# Work function and density of states near the Fermi level in a set of films with (0001) faces that contain copper

We calculated the work function and density of states near the Fermi level of 6 films with (0001) faces that contain copper with PBE, using GPAW 26.7.0, and the results are collected in the table. The structures used here were not relaxed with the same method. They had been relaxed earlier with PBEsol.

| crystal | crystal structure | film | work function (eV) | DOS within 0.2 eV of the Fermi level (states/eV per atom) |
|---|---|---|---|---|
| CuRu(0001) | – | 8 Å, Ru at the surface | 5.571 | 1.40 |
| CoCu(0001) | – | 8 Å, Cu at the surface | 4.944 | 0.52 |
| HfCu2P2(0001) | P-3m1 | 12.1 Å | 4.438 | 0.17 |
| CuPd(0001) | – | 8 Å, Pd at the surface | 5.266 | 0.41 |
| Cu(0001) | hcp | 4.1 Å | 4.411 | 0.30 |
| CuRh(0001) | – | 8 Å, Rh at the surface | 5.487 | 0.99 |

There is a tendency here: where the density of states near the Fermi level is higher, the work function is mostly larger as well. CoCu(0001) does not fit this tendency: its density of states near the Fermi level is higher than that of CuPd(0001) (0.52 states/eV per atom against 0.41 states/eV per atom), yet its work function is smaller (4.944 eV against 5.266 eV).